Calculated with PET-MAD-S 1.6+D3(BJ) in UPET, the density, bulk modulus, shear modulus and maximum zone-centre phonon frequency without LO shift of 12 crystals of four elements are set out below.

\begin{tabular}{lrrrrr}
\hline
crystal & structure & density (g/cm³) & bulk modulus (GPa) & shear modulus (GPa) & max. phonon at Γ, no LO shift (cm⁻¹) \\
\hline
Rb2Ca2BrCl5 & Cmmm & 2.69 & 26.31 & 13.59 & 298.77 \\
Bi2Sb2Te5Se & Cm & 6.94 & 28.58 & 15.93 & 173.33 \\
Al2Ag2TeSe3 & C2 & 5.15 & 53.99 & 16.27 & 353.02 \\
Bi2Sb2Te3Se3 & C2/m & 6.90 & 32.75 & 17.99 & 182.67 \\
Ga2In2SeS3 & P3m1 & 4.60 & 33.58 & 18.57 & 332.07 \\
Li2Al2TeSe3 & C2 & 3.70 & 37.51 & 19.10 & 384.66 \\
GaInSeS & R3m & 4.87 & 34.01 & 19.43 & 308.42 \\
WMoTe2Se2 & Pmn2\_1 & 8.24 & 40.07 & 24.82 & 289.54 \\
GaInAsP & Pmm2 & 5.06 & 66.82 & 35.88 & 325.00 \\
SrCa2AsN & P4/mmm & 3.77 & 62.11 & 49.28 & 357.31 \\
Na2MoSnO6 & R-3 & 5.14 & 154.10 & 52.63 & 893.57 \\
Al2Ga2InN5 & Cm & 5.41 & 189.92 & 105.39 & 745.28 \\
\hline
\end{tabular}

On the whole, a higher bulk modulus goes with a higher shear modulus. One departure from the tendency involves Al2Ag2TeSe3 and GaInSeS. Although Al2Ag2TeSe3 has the higher bulk modulus of the two, at 53.99 GPa against 34.01 GPa, its shear modulus of 16.27 GPa is lower than the 19.43 GPa of GaInSeS. Of the crystals listed, Al2Ga2InN5 has the highest bulk modulus (189.92 GPa) and Rb2Ca2BrCl5 the lowest bulk modulus (26.31 GPa). The mean bulk modulus is 37.21 GPa for the 7 crystals that contain selenium and 99.85 GPa for the remainder.